**A table of transverse speed of sound and lattice parameter a for crystals of space group I4/m that contain platinum**

We calculated the transverse speed of sound and lattice parameter a of 7 crystals of space group I4/m that contain platinum with EAM, using LAMMPS. The table shows the results.

| crystal | transverse speed of sound (km/s) | a (Å) |
|---|---|---|
| Ni2CuPt12 | 1.922 | 6.07 |
| CoNi2Pt12 | 1.944 | 6.07 |
| Co2NiPt12 | 1.968 | 6.07 |
| AlPt4 | 1.847 | 6.19 |
| TaPt4 | 1.149 | 6.24 |
| Pt4W | 1.353 | 6.25 |
| Ta8Ni3Pt | 1.815 | 8.76 |

Crystals with a higher transverse speed of sound mostly have a smaller lattice parameter a. Ta8Ni3Pt and TaPt4 break the pattern. The transverse speed of sound is 1.815 km/s for Ta8Ni3Pt and 1.149 km/s for TaPt4, yet the lattice parameter a of Ta8Ni3Pt, 8.76 Å, is larger than the 6.24 Å of TaPt4. Among these crystals, the transverse speed of sound is highest for Co2NiPt12 (1.968 km/s) and lowest for TaPt4 (1.149 km/s). Although AlPt4 and Ta8Ni3Pt are close in transverse speed of sound (1.847 km/s against 1.815 km/s), their lattice parameters a are clearly apart: 6.19 Å for AlPt4 and 8.76 Å for Ta8Ni3Pt. For the 4 crystals that contain nickel, the mean transverse speed of sound comes to 1.912 km/s. The remaining crystals have a mean of 1.450 km/s.